The table lists the volume per atom and density of 10 crystals of four elements, calculated with PBEsol+U in SIESTA 5.4.2. Unlike the other columns, the mean atomic mass is not calculated but taken from the formula.

```
crystal    structure  volume per atom (Å³)  mean atomic mass (u)  density (g/cm³)
KLaTi2O6        Amm2                 12.07                    37             5.09
SrTiAl2O6      I-42m                  9.94                    29             4.77
ZnCdCu2F8       I422                 11.37                    38             5.56
Zr2HfTiO8      I-42m                 10.90                    45             6.81
TiAl2PbO6      I-42m                 10.14                    41             6.63
Zr2HfTiO8       C222                 13.51                    45             5.50
Sr2ZrHfO6     P4/mcc                 13.63                    54             6.59
Ba2ZrTiO6       P4mm                 13.78                    51             6.14
Ba2TiSnO6      Fm-3m                 13.55                    54             6.58
LaYCu2O4        P2/m                 16.48                    52             5.28
```

A larger volume per atom usually goes together with a higher mean atomic mass in this table. KLaTi2O6 has a larger volume per atom than Zr2HfTiO8 (I-42m) (12.07 Å³ against 10.90 Å³), but its mean atomic mass is lower (37 u against 45 u).